**Worked example: mean nearest-neighbour distance, minimum direct gap and ionisation energy of single layers**

The mean nearest-neighbour distance, minimum direct gap and ionisation energy of 9 single layers were calculated with vdW-DF-cx. The program was SIESTA. The results are in the table.

```
crystal   mean nearest-neighbour distance (Å)  minimum direct gap (eV)  ionisation energy (eV)
BP                                       1.88                      0.9                     5.2
MoS2                                     2.41                      1.8                     6.0
Bi2TeSe2                                 2.96                      1.3                     6.0
ZrTi2S6                                  2.44                      0.4                     6.0
MgI2                                     2.94                      4.2                     6.2
LaI3                                     3.17                      3.0                     6.8
BiSbBr6                                  2.86                      2.7                     6.9
ZnCl2                                    2.31                      4.5                     7.7
ZrMo2O8                                  1.80                      3.2                     8.7
```

The mean nearest-neighbour distance ranges from 1.80 Å for ZrMo2O8 to 3.17 Å for LaI3. Is the mean nearest-neighbour distance related to the ionisation energy here? The table shows no clear link.